# Nitrogen vacancies: maximum atomic spin moment and gap between filled and empty levels

Here we have 7 nitrogen vacancies, and the table gives their maximum atomic spin moment and gap between filled and empty levels as we calculate them with PBE in VASP.

| crystal | crystal structure | defect | max. spin moment of an atom (μB) | gap between filled and empty levels (eV) |
|---|---|---|---|---|
| Ca2NF | R-3m | N vacancy, cell of 27 atoms | 0.029 | 0.401 |
| ZnSiN2 | R3m | N vacancy (next to 3 Si and 1 Zn), cell of 27 atoms | 0.088 | 0.000 |
| Si9Ge3N16 | P1 | N vacancy (site 5 of 16), cell of 27 atoms | 0.242 | 0.242 |
| LiPN2 | I-42d | N vacancy, cell of 31 atoms | 0.176 | 0.370 |
| Si2GeN4 | I-42d | N vacancy, cell of 27 atoms | 0.205 | 0.000 |
| La3Sc2InN6 | P3m1 | N vacancy (site 6 of 6), cell of 35 atoms | 0.054 | 0.000 |
| Al5BN6 | R3 | N vacancy (site 4 of 4), cell of 47 atoms | 0.092 | 0.433 |

Gap between filled and empty levels goes up and down with no clear relation to maximum atomic spin moment in these crystals. Group the 3 crystals that contain silicon together, and their mean gap between filled and empty levels comes to 0.081 eV. The rest come to 0.301 eV.